Calculated density of states near the Fermi level and Fermi velocity of crystals with the antifluorite structure

For 8 crystals with the antifluorite structure, the density of states near the Fermi level and Fermi velocity were calculated with PBE. The calculations were performed with FLEUR MaX-R8.1, and the results are collected in the table. The structures used here were obtained from a previous relaxation with PBEsol. The column for the mean atomic mass contains no calculated results, since this quantity is determined by the formula.

| crystal | DOS within 0.2 eV of the Fermi level (states/eV per atom) | mean Fermi velocity (×10⁵ m/s) | mean atomic mass (u) |
|---|---|---|---|
| In2Pt | 0.38 | 11.45 | 141.57 |
| Zn2Au | 0.36 | 11.43 | 109.24 |
| Al2Au | 0.30 | 10.95 | 83.64 |
| Cd2Pt | 0.31 | 10.57 | 139.97 |
| Ga2Pt | 0.38 | 10.54 | 111.51 |
| Al2Pt | 0.39 | 9.88 | 83.01 |
| Be2B | 0.25 | 9.62 | 9.61 |
| Ti2Co | 0.95 | 2.82 | 51.56 |

The Fermi velocity does not follow the density of states near the Fermi level in any clear way for these crystals. The highest density of states near the Fermi level in the table is found for Ti2Co, at 0.95 states/eV per atom, and the lowest for Be2B, at 0.25 states/eV per atom.